The table lists the net spin moments per atom of 13 crystals that contain zinc, calculated with LDA in SIESTA 5.4.2. The geometries used here come from relaxations with PBE. Unlike the other columns, the mean atomic mass comes directly from the formula.

| crystal | structure | net moment per atom (μB) | mean atomic mass (u) |
|---|---|---|---|
| Zn2CrFe | P4/mmm | 0.00 | 60 |
| Zn3CuO4 | P3m1 | 0.00 | 40 |
| Mn3Zn4Cu | Im-3m | 0.00 | 61 |
| Zn13Fe | C2/m | 0.03 | 65 |
| Zn2FeRu3Ge2 | I4mm | 0.28 | 79 |
| ZnFe2Se4 | spinel | 0.30 | 70 |
| ZnFeRuGe | I4/mmm | 0.37 | 74 |
| ZnFe2Ge | P4/mmm | 0.38 | 62 |
| MnZn5O6 | P3m1 | 0.41 | 40 |
| MnZn4S5 | P3m1 | 0.50 | 48 |
| V2ZnSe4 | spinel | 0.57 | 69 |
| Li3Zn3Cr2 | P4mm | 0.95 | 40 |
| Mn2ZnSe4 | spinel | 1.11 | 70 |

For the 3 crystals that contain selenium, the mean net spin moment per atom is 0.66 μB. The remaining crystals give 0.29 μB. Across this table, the net spin moment per atom gives no clear guide to the mean atomic mass.